Below are the density, band gap, volume per atom and formation energy of 11 crystals of three elements. All values were calculated with PBE+D3, using SIESTA 5.4.2.

| crystal | structure | density (g/cm³) | band gap (eV) | volume per atom (Å³) | formation energy (eV/atom) |
|---|---|---|---|---|---|
| BiSbTe3 | P2/m | 6.859 | 0.2 | 34.55 | -0.186 |
| CsRbO2 | Pmmn | 4.260 | 1.9 | 24.40 | -1.268 |
| Zn4TeSe3 | P-43m | 5.405 | 1.3 | 24.04 | -0.532 |
| CsNaF2 | P4/mmm | 3.599 | 4.0 | 22.36 | -2.721 |
| Rb2PbO3 | Cmcm | 5.580 | 1.1 | 21.14 | -1.337 |
| AlGa4P5 | I-4 | 3.678 | 1.7 | 20.80 | -0.483 |
| Ag3SbO3 | R3c | 7.661 | 1.8 | 15.28 | -0.496 |
| CaSb2O6 | P-31m | 4.969 | 2.3 | 14.10 | -1.776 |
| Si2SnO6 | C2 | 3.651 | 3.1 | 13.69 | -2.342 |
| Ge3SnO8 | P2 | 6.240 | 1.0 | 10.30 | -1.564 |
| MgAl2O4 | spinel | 3.472 | 5.1 | 9.72 | -3.079 |

In the table, Ag3SbO3 has the highest density, at 7.661 g/cm³, and MgAl2O4 has the lowest density, at 3.472 g/cm³. In most cases, a crystal whose density is higher has a smaller band gap. Compare Ag3SbO3 with Rb2PbO3: the density is 7.661 g/cm³ and 5.580 g/cm³, so Ag3SbO3 has the higher density. The band gap of Ag3SbO3 (1.8 eV) is nevertheless larger than that of Rb2PbO3 (1.1 eV). Calculated with PBE+D3, band gaps usually come out smaller than measured.